The table below gives the effective electron mass, effective hole mass and band gap of 9 crystals of four elements, calculated with revPBE in PySCF. Before these calculations, all structures were relaxed with PBE.

```
crystal     structure  electron mass (mₑ)  hole mass (mₑ)  band gap (eV)
Cd6Te2SeS3       P31m                0.08            0.20            0.4
Cd6TeSe2S3       P31m                0.09            0.24            0.6
Al2GaInP4       P-4m2                0.20            0.27            1.7
TaAu3Se3S         R3m                0.19            0.48            0.4
YScGaN3          P3m1                0.38            0.61            0.9
YAl2InN4         P3m1                0.22            0.68            1.5
ScAl2InN4        P3m1                0.29            0.74            1.7
Na6IBrO2       P4/mmm                0.31            1.48            2.0
Ca4SeCI2         C2/m                0.50            2.02            1.0
```

Among these crystals, Ca4SeCI2 has the largest effective electron mass (0.50 mₑ) and Cd6Te2SeS3 the smallest (0.08 mₑ). As a rule, the effective electron mass is larger where the effective hole mass is larger, though the trend is not strict. Compare ScAl2InN4 with YScGaN3: the effective hole mass is 0.74 mₑ for ScAl2InN4 and 0.61 mₑ for YScGaN3, so ScAl2InN4 has the larger effective hole mass. Its effective electron mass, however, is smaller, 0.29 mₑ against 0.38 mₑ. Of the crystals listed, 3 contain sulfur. Their mean effective electron mass is 0.12 mₑ, compared with 0.32 mₑ for the others.